Below are 6 point defects in crystals that contain carbon. Their defect formation energy and gap between filled and empty levels come from r2SCAN calculations run in GPAW 26.7.0.

| crystal | crystal structure | defect | defect formation energy (eV) | gap between filled and empty levels (eV) |
|---|---|---|---|---|
| Si8Ge7C | C2 | Si vacancy (site 3 of 4), cell of 31 atoms | 2.86 | 0.000 |
| SiC | zinc blende | C vacancy, cell of 31 atoms | 4.67 | 0.000 |
| Si4Ge5Sn2C | Cm | Ge interstitial, cell of 25 atoms | 3.17 | 0.000 |
| Si6GeC5 | P31m | Si vacancy (site 3 of 3), cell of 35 atoms | 2.95 | 0.057 |
| Si5SnC6 | C2 | C interstitial, cell of 37 atoms | 5.80 | 0.133 |
| Si4SnC5 | R3m | Sn-on-Si antisite (site 1 of 4), cell of 40 atoms | 2.51 | 1.096 |

Sorted by defect formation energy, the crystals show no clear pattern in their gaps between filled and empty levels. The energies listed are for neutral defects, where atoms are exchanged with the pure elements.